Calculated elastic constant C12, Fermi velocity, density of states near the Fermi level and Poisson's ratio of crystals that contain silicon

Calculated values (PBE, SIESTA) of the elastic constant C12, Fermi velocity, density of states near the Fermi level and Poisson's ratio are tabulated for 9 crystals that contain silicon.

| crystal | C12 (GPa) | mean Fermi velocity (×10⁵ m/s) | DOS within 0.2 eV of the Fermi level (states/eV per atom) | Poisson's ratio |
|---|---|---|---|---|
| Ir3Si (Cu3Au type) | 242 | 2.9 | 0.98 | 0.31 |
| NbNiSi (half-Heusler) | 140 | 3.0 | 0.97 | 0.32 |
| HgRu2Si (P4/mmm) | 141 | 3.1 | 1.11 | 0.31 |
| TaNiSi (half-Heusler) | 147 | 3.7 | 0.75 | 0.33 |
| TiMoSi2 (P-6m2) | 98 | 4.0 | 0.47 | 0.29 |
| ZnSiSb2 (R3m) | 47 | 4.3 | 0.23 | 0.33 |
| CoPtSi (half-Heusler) | 130 | 5.2 | 0.56 | 0.34 |
| NiSi2 (fluorite) | 122 | 7.0 | 0.30 | 0.35 |
| CoSi2 (fluorite) | 145 | 7.3 | 0.35 | 0.33 |

The Poisson's ratio ranges from 0.29 for TiMoSi2 to 0.35 for NiSi2. The Poisson's ratio and the Fermi velocity tend to increase together. An exception is NbNiSi: its Poisson's ratio is higher than that of TiMoSi2 (0.32 against 0.29), yet its Fermi velocity is lower (3.0 ×10⁵ m/s against 4.0 ×10⁵ m/s). A further exception is found for CoPtSi and CoSi2: CoPtSi has the higher Poisson's ratio (0.34 against 0.33), yet its Fermi velocity is lower than that of CoSi2 (5.2 ×10⁵ m/s against 7.3 ×10⁵ m/s).